**Table of degree of spin polarisation near the Fermi level and mean nearest-neighbour distance for crystals of three elements**

For 6 crystals of three elements we calculated the degree of spin polarisation near the Fermi level and mean nearest-neighbour distance with PBE, using Quantum ESPRESSO 7.5, and the results are collected in the following table. The mean atomic mass simply follows from each formula and does not come from the calculations.

\begin{tabular}{lrrrr}
\hline
crystal & structure & degree of spin polarisation (\%) & mean nearest-neighbour distance (Å) & mean atomic mass (u) \\
\hline
Ni2AuIr & Pmmm & 8.06 & 2.58 & 126.64 \\
Fe3Co2Ni & Cmmm & 70.82 & 2.46 & 57.35 \\
CsMn2B2 & I4/mmm & 16.33 & 2.37 & 52.88 \\
Co4Cu3Ag & I4/mmm & 71.34 & 2.51 & 66.78 \\
TiSiN & I4\_1md & 14.46 & 1.95 & 29.99 \\
TiCoGe & P-62m & 11.98 & 2.47 & 59.81 \\
\hline
\end{tabular}

There is not a single exception: the crystals follow the same sequence in mean nearest-neighbour distance as in mean atomic mass. Ni2AuIr has the largest mean nearest-neighbour distance here, 2.58 Å, while TiSiN has the smallest mean nearest-neighbour distance, 1.95 Å.